The following values of band gaps for 19 crystals that contain indium are calculated, not measured. The calculations used LDA as implemented in SIESTA 5.4.2. The geometries come from an earlier relaxation with r2SCAN+D3(BJ). No calculation is needed for the mean atomic mass, which is determined by the formula.

<table>
<tr><th>crystal</th><th>band gap (eV)</th><th>mean atomic mass (u)</th></tr>
<tr><td>InB5P2N4 (Amm2)</td><td>0.00</td><td>23.90</td></tr>
<tr><td>InB5P3N3 (Amm2)</td><td>0.00</td><td>25.32</td></tr>
<tr><td>InB2PN2 (P3m1)</td><td>0.00</td><td>32.57</td></tr>
<tr><td>In2B2PN3 (P3m1)</td><td>0.00</td><td>40.53</td></tr>
<tr><td>In5BiS9 (Cm)</td><td>1.10</td><td>71.44</td></tr>
<tr><td>In4SeS3 (P-3m1)</td><td>0.56</td><td>79.30</td></tr>
<tr><td>In2SeS (R3m)</td><td>0.41</td><td>85.17</td></tr>
<tr><td>GaIn3Se3S (P3m1)</td><td>0.37</td><td>85.39</td></tr>
<tr><td>In4Se3S (P3m1)</td><td>0.28</td><td>91.03</td></tr>
<tr><td>GaIn3Se4 (P3m1)</td><td>0.22</td><td>91.26</td></tr>
<tr><td>GaIn5Se6 (Cm)</td><td>0.24</td><td>93.14</td></tr>
<tr><td>In2Se3 (Pnma)</td><td>0.71</td><td>93.31</td></tr>
<tr><td>InSe (P6_3/mmc)</td><td>0.23</td><td>96.90</td></tr>
<tr><td>InSe (C2/m)</td><td>0.94</td><td>96.90</td></tr>
<tr><td>In5BiSe9 (Cm)</td><td>0.70</td><td>99.59</td></tr>
<tr><td>In2SbI (P6_3mc)</td><td>0.53</td><td>119.58</td></tr>
<tr><td>InTe (P6_3/mmc)</td><td>0.21</td><td>121.21</td></tr>
<tr><td>InBiTe2S (R3m)</td><td>0.00</td><td>122.21</td></tr>
<tr><td>In2Te3 (R-3m)</td><td>0.00</td><td>122.49</td></tr>
</table>

The mean atomic mass shows no obvious dependence on the band gap across the table. Crystals that contain boron, of which there are 4, have a mean band gap of 0.00 eV. The rest average 0.43 eV.

As is usual for LDA, the calculated band gaps are likely to be smaller than those measured.